Minimum direct gaps of crystals that contain aluminium

For this table we took 6 crystals that contain aluminium and ran revPBE+D3(BJ) calculations in CP2K to get their minimum direct gaps. The geometries came from an earlier relaxation with LDA. The mean atomic mass in the table was not a calculated result. It followed directly from the formula.

```json
[
  {"crystal": "AlN (NiAs type)", "minimum direct gap (eV)": 5.4, "mean atomic mass (u)": 20},
  {"crystal": "AlIn6Sb7 (I-4m2)", "minimum direct gap (eV)": 0.1, "mean atomic mass (u)": 112},
  {"crystal": "AlN (Pa-3)", "minimum direct gap (eV)": 2.4, "mean atomic mass (u)": 20},
  {"crystal": "AlN (wurtzite)", "minimum direct gap (eV)": 4.4, "mean atomic mass (u)": 20},
  {"crystal": "AlN (zinc blende)", "minimum direct gap (eV)": 4.4, "mean atomic mass (u)": 20},
  {"crystal": "AlIn6P7 (I-4m2)", "minimum direct gap (eV)": 1.1, "mean atomic mass (u)": 67}
]
```

There was a rough trend the other way round: a higher mean atomic mass tended to come with a smaller minimum direct gap. Looking down the minimum direct gap column, AlN (NiAs type) came out on top with 5.4 eV, while AlIn6Sb7 was at the other end with 0.1 eV.